### Calculated minimum direct gaps, crystals that contain aluminium

Below: minimum direct gaps for 8 crystals that contain aluminium, as calculated with PBE+D4 in CP2K 2026.2. Before these runs, the structures had been relaxed using PBE. The mean atomic mass was added from the formula and did not come from the calculations.

```
crystal,mean atomic mass (u),minimum direct gap (eV)
AlInHgSe2O2 (C2),76.05,1.177
Al4SbAs2P (Pmm2),51.31,0.835
Al2GaAs2P (Imm2),50.75,1.514
AlGa4P5 (Imm2),46.07,1.782
Al4SbAsP2 (Cm),45.82,0.973
Al3As2P (Imm2),43.63,1.635
Al6Cd4SO12 (I-43m),36.33,2.767
Al2CS (R3m),24.51,1.828
```

A higher mean atomic mass tended to go with a smaller minimum direct gap in this table. Against this tendency, the minimum direct gap of Al2GaAs2P (1.514 eV) was larger than that of Al4SbAsP2 (0.973 eV), even though Al2GaAs2P had the higher mean atomic mass (50.75 u against 45.82 u). The minimum direct gap of AlGa4P5 (1.782 eV) differed clearly from that of Al4SbAsP2 (0.973 eV), even though their mean atomic mass was nearly equal (46.07 u and 45.82 u).